The table covers 13 point defects in crystals that contain nitrogen. Each row gives outward shift of the neighbours, defect formation energy and density of states near the Fermi level as calculated with PBE, using VASP 6.6.1.

| crystal | crystal structure | defect | mean outward shift of neighbours (Å) | defect formation energy (eV) | DOS within 0.4 eV of the Fermi level (states/eV per atom) |
|---|---|---|---|---|---|
| Ti2NbMoN4 | P3m1 | Ti-on-Mo antisite, cell of 32 atoms | -0.004 | -2.6 | 0.52 |
| Ti4AlInN2 | P-6m2 | In-on-Ti antisite (site 1 of 2), cell of 32 atoms | 0.103 | 3.8 | 0.49 |
| MoN | P6_3mc | Mo vacancy (site 1 of 2), cell of 31 atoms | 0.001 | 0.1 | 0.44 |
| NbV2N3 | P-6m2 | Nb vacancy, cell of 23 atoms | 0.059 | 3.3 | 0.35 |
| Hf3TiN4 | Pmm2 | N vacancy (next to 5 Hf and 1 Ti), cell of 31 atoms | 0.037 | 3.3 | 0.34 |
| TaNbCN | R3m | Nb vacancy, cell of 27 atoms | 0.046 | 1.9 | 0.31 |
| Ti2CN | R-3m | C-on-N antisite, cell of 28 atoms | -0.006 | 1.7 | 0.30 |
| TaNbN2 | Pm | Nb vacancy (site 2 of 3), cell of 23 atoms | 0.103 | 3.8 | 0.30 |
| ZrHf3CN3 | R3m | Zr-on-Hf antisite (site 3 of 3), cell of 32 atoms | 0.022 | 0.1 | 0.28 |
| ZrHfN2 | I4_1/amd | Zr vacancy, cell of 31 atoms | 0.055 | 2.4 | 0.27 |
| ZrHfCN | R3m | N vacancy, cell of 27 atoms | 0.064 | 2.9 | 0.24 |
| Hf4C3N | R-3m | N vacancy, cell of 31 atoms | 0.042 | 3.4 | 0.18 |
| AlGaAsN | P3m1 | As vacancy, cell of 35 atoms | -0.177 | 0.0 | 0.13 |

I see a tendency for the outward shift of the neighbours to be larger in crystals whose defect formation energy is higher. The N vacancy in Hf4C3N and the N vacancy in ZrHfCN go against this: the N vacancy in Hf4C3N has the higher defect formation energy (3.4 eV against 2.9 eV), yet its outward shift of the neighbours is smaller, 0.042 Å against 0.064 Å. The N vacancy in Hf3TiN4 and the Zr vacancy in ZrHfN2 break the trend too: the N vacancy in Hf3TiN4 has the higher defect formation energy (3.3 eV against 2.4 eV), yet its outward shift of the neighbours of 0.037 Å is smaller than the 0.055 Å of the Zr vacancy in ZrHfN2. The defects are neutral, and their energies refer to atoms exchanged with the pure elements.